Here 9 point defects in crystals that contain tungsten appear with their change in volume per atom, distance to the site's neighbours and density of states near the Fermi level, each computed with r2SCAN using the unnamed plane-wave code.

```json
[
  {"crystal": "TaW2", "crystal structure": "Fmmm", "defect": "6.25% Nb, −1.2% biaxial strain in the (001) plane", "change in volume (%)": 0.2, "mean distance to neighbours (Å)": 2.96, "DOS within 0.4 eV of the Fermi level (states/eV per atom)": 0.51},
  {"crystal": "W", "crystal structure": "bcc", "defect": "3.12% La", "change in volume (%)": 1.6, "mean distance to neighbours (Å)": 2.80, "DOS within 0.4 eV of the Fermi level (states/eV per atom)": 0.44},
  {"crystal": "WMo", "crystal structure": "C2/m", "defect": "Mn-doped, cell of 24 atoms", "change in volume (%)": -0.6, "mean distance to neighbours (Å)": 2.74, "DOS within 0.4 eV of the Fermi level (states/eV per atom)": 0.53},
  {"crystal": "TaW2Si6", "crystal structure": "C2/m", "defect": "Sc-doped, cell of 45 atoms", "change in volume (%)": 0.7, "mean distance to neighbours (Å)": 2.70, "DOS within 0.4 eV of the Fermi level (states/eV per atom)": 0.20},
  {"crystal": "WMo3N4", "crystal structure": "P3m1", "defect": "12.5% O", "change in volume (%)": 2.5, "mean distance to neighbours (Å)": 2.47, "DOS within 0.4 eV of the Fermi level (states/eV per atom)": 0.41},
  {"crystal": "WMo2C3", "crystal structure": "P-6m2", "defect": "Hf-doped, cell of 24 atoms", "change in volume (%)": 1.8, "mean distance to neighbours (Å)": 2.28, "DOS within 0.4 eV of the Fermi level (states/eV per atom)": 0.28},
  {"crystal": "HfWGeC", "crystal structure": "R3m", "defect": "B-doped, cell of 28 atoms", "change in volume (%)": 0.5, "mean distance to neighbours (Å)": 2.23, "DOS within 0.4 eV of the Fermi level (states/eV per atom)": 0.33},
  {"crystal": "WC", "crystal structure": "WC type", "defect": "O-doped, cell of 36 atoms", "change in volume (%)": 0.0, "mean distance to neighbours (Å)": 2.23, "DOS within 0.4 eV of the Fermi level (states/eV per atom)": 0.10},
  {"crystal": "NbWCN", "crystal structure": "Pmm2", "defect": "Hf-doped, −4.5% biaxial strain in the (010) plane, cell of 32 atoms", "change in volume (%)": 0.9, "mean distance to neighbours (Å)": 2.21, "DOS within 0.4 eV of the Fermi level (states/eV per atom)": 0.18}
]
```

The distance to the site's neighbours ranges from 2.21 Å for Hf-doped NbWCN to 2.96 Å for TaW2 with 6.25% Nb. A larger distance to the site's neighbours tends to go with a higher density of states near the Fermi level. Sc-doped TaW2Si6 and B-doped HfWGeC go against this tendency: Sc-doped TaW2Si6 has the larger distance to the site's neighbours (2.70 Å against 2.23 Å), yet its density of states near the Fermi level is lower (0.20 states/eV per atom against 0.33 states/eV per atom).